Calculated density of states near the Fermi level, mean nearest-neighbour distance and formation energy for crystals of three elements

We calculate the density of states near the Fermi level, mean nearest-neighbour distance and formation energy of 13 crystals of three elements with r2SCAN in VASP 6.6.1 and collect the values in the table below.

| crystal | structure | DOS within 0.2 eV of the Fermi level (states/eV per atom) | mean nearest-neighbour distance (Å) | formation energy (eV/atom) |
|---|---|---|---|---|
| CdPbS2 | P4/mmm | 0.10 | 2.8623 | −0.631 |
| Sc3ZrN4 | Pm-3m | 0.14 | 2.2625 | −2.205 |
| PdPtSi2 | P2_1/m | 0.23 | 2.4271 | −0.618 |
| Hf3Nb2N5 | C2/m | 0.28 | 2.2036 | −1.706 |
| Hf5B4N | R-3m | 0.35 | 2.3663 | −0.825 |
| Pt4SiPb3 | Pm | 0.37 | 2.5703 | −0.313 |
| HfTiN | Pmn2_1 | 0.43 | 2.1367 | −1.413 |
| Ni3Au3Sn2 | R-3m | 0.45 | 2.5969 | −0.012 |
| WMoC | R3m | 0.46 | 2.1223 | −0.044 |
| Ca2Ni2O5 | P4/mmm | 0.47 | 2.0029 | −1.969 |
| Cd2AgSn | F-43m | 0.48 | 3.0700 | 0.171 |
| TiMoGe2 | P-6m2 | 0.56 | 2.6311 | −0.216 |
| MgW2O6 | P-31m | 0.71 | 1.9935 | −2.281 |

In most pairs of crystals, the one with the higher formation energy also has the larger mean nearest-neighbour distance. WMoC breaks the pattern relative to CdPbS2. Its formation energy is higher (−0.044 eV/atom against −0.631 eV/atom), and still its mean nearest-neighbour distance is smaller (2.1223 Å against 2.8623 Å). A further counterexample comes from HfTiN and Sc3ZrN4. The formation energy of HfTiN (−1.413 eV/atom) exceeds that of Sc3ZrN4 (−2.205 eV/atom), yet HfTiN has a mean nearest-neighbour distance of 2.1367 Å, which is smaller than the 2.2625 Å of Sc3ZrN4.